Table of change in volume per atom and distance to the site's neighbours for iodine-doped crystals that contain tellurium

Below are 19 iodine-doped crystals that contain tellurium with their change in volume per atom and distance to the site's neighbours. All values were calculated with r2SCAN using VASP.

| crystal | crystal structure | defect | change in volume (%) | mean distance to neighbours (Å) |
|---|---|---|---|---|
| Mo3Te4 | R-3 | I-doped, cell of 28 atoms | 0.344 | 2.79 |
| RhTe2 | Pa-3 | I-doped, cell of 24 atoms | 0.823 | 2.88 |
| PbTe | rock salt | I-doped, cell of 32 atoms | 1.029 | 3.41 |
| SnTe | rock salt | I-doped, cell of 32 atoms | 1.174 | 3.32 |
| Mg3ZnTe4 | P-43m | I-doped, cell of 32 atoms | 1.471 | 3.10 |
| Ag2Te | P2_1/c | I-doped, cell of 24 atoms | 1.539 | 3.15 |
| GaInTe2 | I4/mcm | I-doped, cell of 32 atoms | 1.637 | 2.79 |
| MgHgTeSe | R3m | I-doped, cell of 32 atoms | 1.647 | 3.10 |
| InTe | rock salt | I-doped, cell of 32 atoms | 1.695 | 3.25 |
| CdTe | zinc blende | I-doped, cell of 32 atoms | 1.727 | 3.09 |
| ReMoTe2S2 | Imm2 | I-doped, cell of 24 atoms | 1.790 | 2.63 |
| Cd2HgTe2S | P3m1 | I-doped, cell of 24 atoms | 1.876 | 3.11 |
| K2Te | antifluorite | I-doped, cell of 24 atoms | 2.238 | 3.71 |
| MgCd2Te2Se | P3m1 | I-doped, cell of 24 atoms | 2.460 | 3.05 |
| CdHg2Te3 | P3m1 | I-doped, cell of 24 atoms | 2.649 | 3.19 |
| Zn3TeSeS | P3m1 | I-doped, cell of 36 atoms | 3.268 | 2.82 |
| PdTeSe | P3m1 | I-doped, cell of 27 atoms | 3.719 | 2.77 |
| Hg4Te3S | I-42m | I-doped, cell of 32 atoms | 3.769 | 3.17 |
| Cd3Hg3Te4Se2 | Cm | I-doped, cell of 24 atoms | 4.229 | 3.16 |

In this table, the distance to the site's neighbours and the change in volume per atom don't seem to be related in any clear way.